We report the density of states near the Fermi level and volume per atom of 8 crystals that contain platinum, calculated at the PBEsol level with the unnamed code. The mean atomic mass is not a calculated result but follows directly from the formula.

| crystal | structure | mean atomic mass (u) | DOS within 0.2 eV of the Fermi level (states/eV per atom) | volume per atom (Å³) |
|---|---|---|---|---|
| Pd4Pt | R-3m | 124.15 | 2.0 | 14.63 |
| CoPd6Pt | R-3m | 111.57 | 1.4 | 14.36 |
| Al3CoPtIr | P4mm | 87.86 | 0.4 | 13.03 |
| YGaPt2 | P6_3/mmc | 137.20 | 0.5 | 18.25 |
| ZnCuAgPt | Pmm2 | 107.97 | 0.3 | 14.16 |
| YPt2SnP | P4/nmm | 125.75 | 0.4 | 19.16 |
| CuPt3 | I4/mmm | 162.20 | 1.2 | 14.21 |
| LiTiPt2 | Heusler | 111.24 | 0.7 | 14.05 |

Crystals with a higher mean atomic mass tend to have a larger volume per atom as well. The trend does not hold for CuPt3 and Pd4Pt. Although CuPt3 has the higher mean atomic mass (162.20 u versus 124.15 u), its volume per atom of 14.21 Å³ is smaller than the 14.63 Å³ of Pd4Pt.